The table below lists the density of states at the Fermi level, Fermi velocity and volume per atom of 6 crystals of two elements, all calculated with LAK in VASP.

| crystal | structure | DOS at the Fermi level (states/eV per atom) | mean Fermi velocity (×10⁵ m/s) | volume per atom (Å³) |
|---|---|---|---|---|
| NiRu | CsCl type | 1.0 | 4.97 | 12.65 |
| NbW | Cmmm | 0.8 | 6.46 | 17.46 |
| TaW3 | Fm-3m | 0.4 | 7.43 | 16.70 |
| ZrN | rock salt | 0.3 | 10.23 | 12.39 |
| HfN | rock salt | 0.3 | 10.95 | 11.76 |
| TaC | zinc blende | 0.3 | 7.96 | 14.26 |

HfN has the highest Fermi velocity in the table, at 10.95 ×10⁵ m/s. The lowest Fermi velocity belongs to NiRu, at 4.97 ×10⁵ m/s. On the whole, the density of states at the Fermi level goes down as the Fermi velocity goes up: where the Fermi velocity is higher, the density of states at the Fermi level is mostly lower.